Computed Young's modulus and elastic constant C44 across crystals of three elements

The table lists the Young's modulus and elastic constant C44 of 8 crystals of three elements, calculated with revPBE in the unnamed plane-wave code.

| crystal | Young's modulus (GPa) | C44 (GPa) |
|---|---|---|
| CrMoC2 (P4/mmm) | 395 | 109.4 |
| ScAlO3 (cubic perovskite) | 307 | 121.5 |
| TaCrC2 (P4/mmm) | 440 | 143.7 |
| NbCrC2 (P4/mmm) | 405 | 137.6 |
| BaBe3O4 (P-62c) | 183 | 53.0 |
| AlRuO3 (cubic perovskite) | 217 | 84.3 |
| AlBiO3 (cubic perovskite) | 273 | 129.9 |
| AlSbO3 (cubic perovskite) | 268 | 121.3 |

The elastic constant C44 is highest for TaCrC2 and lowest for BaBe3O4. Crystals with a higher Young's modulus tend to have a higher elastic constant C44 as well. A departure from this pattern appears for CrMoC2 and AlBiO3. The Young's modulus is higher for CrMoC2 (395 GPa) than for AlBiO3 (273 GPa), yet the elastic constant C44 is lower for CrMoC2 (109.4 GPa) than for AlBiO3 (129.9 GPa). A mean elastic constant C44 of 102.0 GPa is found for the 5 crystals that contain oxygen, while the other crystals average 130.2 GPa.